### Calculated volume per atom and density of crystals that contain zirconium

This table holds calculated volume per atom and density for 12 crystals that contain zirconium. The calculations used PBE and were run in VASP 6.6.1. The mean atomic mass is not a calculated result. It follows from the formula.

```
crystal      structure  volume per atom (Å³)  density (g/cm³)  mean atomic mass (u)
Zr2HfGa        Heusler                  20.5             8.70                   108
ZrTi3N2           Amm2                  13.4             5.44                    44
SrZrO3          P4/mbm                  14.2             5.29                    45
ZrTi2NbB8         Cmmm                   9.2             5.51                    31
ZrCoF6           Fm-3m                  16.8             3.27                    33
ZrTaAl2           P3m1                  18.6             7.29                    82
Zr3S            P6_322                  21.8             5.83                    76
ZrBe              C2/m                  16.3             5.11                    50
YZr2Al3Ni3        Amm2                  16.8             5.81                    59
ZrHfSi2         P2_1/m                  17.4             7.75                    81
Ba2ZrVS6         P-3m1                  24.1             4.19                    61
Zr3Ag       Cu3Au type                  21.4             7.39                    95
```

The largest volume per atom is found for Ba2ZrVS6, with 24.1 Å³. The smallest is found for ZrTi2NbB8, with 9.2 Å³. The mean atomic mass and the volume per atom tend to increase together in this table. Zr2HfGa and Ba2ZrVS6 go against this tendency. Zr2HfGa has the higher mean atomic mass of the two (108 u against 61 u). Yet its volume per atom is smaller: 20.5 Å³ against 24.1 Å³. Densities from PBE are usually slightly too low, because the volumes are slightly larger than measured.